Calculated mean nearest-neighbour distance and Young's modulus for crystals that contain mercury

Each of the 12 crystals that contain mercury in the table was calculated with PET-OMat-S in UPET, and the columns give the mean nearest-neighbour distance and Young's modulus that came out.

| crystal | structure | mean nearest-neighbour distance (Å) | Young's modulus (GPa) |
|---|---|---|---|
| Zn4Hg2Te4SeS | C2 | 2.5939 | 50.34 |
| Zn3Hg5SeS7 | P3m1 | 2.4836 | 51.54 |
| K2Hg3Ge2Te8 | C2 | 2.7782 | 12.46 |
| HgIr3N | Pm-3m | 2.2559 | 121.16 |
| ZnCd2Hg3Te3S3 | Cm | 2.5698 | 40.28 |
| MgHg2Te3 | Imm2 | 2.8423 | 34.70 |
| K8ZnHgAs2P2 | Pm | 2.9266 | 18.90 |
| Zn2HgTe3 | Imm2 | 2.7077 | 48.20 |
| MgHfHg6 | P-6m2 | 3.0385 | 18.09 |
| Zn3HgSe4 | P-4m2 | 2.5176 | 60.74 |
| Hg5SeS4 | Cm | 2.6072 | 44.20 |
| Cu4Hg2GeSnS8 | Amm2 | 2.3524 | 63.72 |

If you compare two crystals from the table, the one with the higher Young's modulus usually has the smaller mean nearest-neighbour distance. An example that breaks the trend is K8ZnHgAs2P2, which has a higher Young's modulus than K2Hg3Ge2Te8 (18.90 GPa and 12.46 GPa) but a mean nearest-neighbour distance that is larger (2.9266 Å and 2.7782 Å). Zn2HgTe3 and ZnCd2Hg3Te3S3 do not follow the tendency either. With 48.20 GPa for Zn2HgTe3 and 40.28 GPa for ZnCd2Hg3Te3S3, the Young's modulus is higher for Zn2HgTe3, while the mean nearest-neighbour distance is larger for Zn2HgTe3, at 2.7077 Å against 2.5698 Å. The mean nearest-neighbour distance spans the range from 2.2559 Å for HgIr3N to 3.0385 Å for MgHfHg6.